**Calculated effective hole mass and effective electron mass of crystals of two elements**

For 9 crystals of two elements, the following table gives the effective hole mass and effective electron mass as calculated with r2SCAN in VASP.

```
crystal     structure  hole mass (mₑ)  electron mass (mₑ)
Sc2O3            Pbcn           1.386               1.418
MnO2           P4_2nm           1.714               1.266
Lu2S3            Pnma           0.534               0.433
MgO            P6_3mc           1.143               0.360
Li3N         P6_3/mmc           1.241               0.353
GeC       zinc blende           0.325               0.317
CdP2           I4_122           0.540               0.311
NaI         rock salt           0.815               0.283
Mg2Si    antifluorite           0.259               0.248
```

The effective electron mass and the effective hole mass largely go together: a larger effective electron mass usually comes with a larger effective hole mass. Compared with Li3N, Lu2S3 has a larger effective electron mass, 0.433 mₑ against 0.353 mₑ, but an effective hole mass that is smaller, 0.534 mₑ against 1.241 mₑ. For the crystals that contain oxygen, 3 in number, the mean effective electron mass is 1.015 mₑ, while the remaining crystals average 0.324 mₑ. The effective electron mass is largest for Sc2O3, at 1.418 mₑ, and smallest for Mg2Si, at 0.248 mₑ.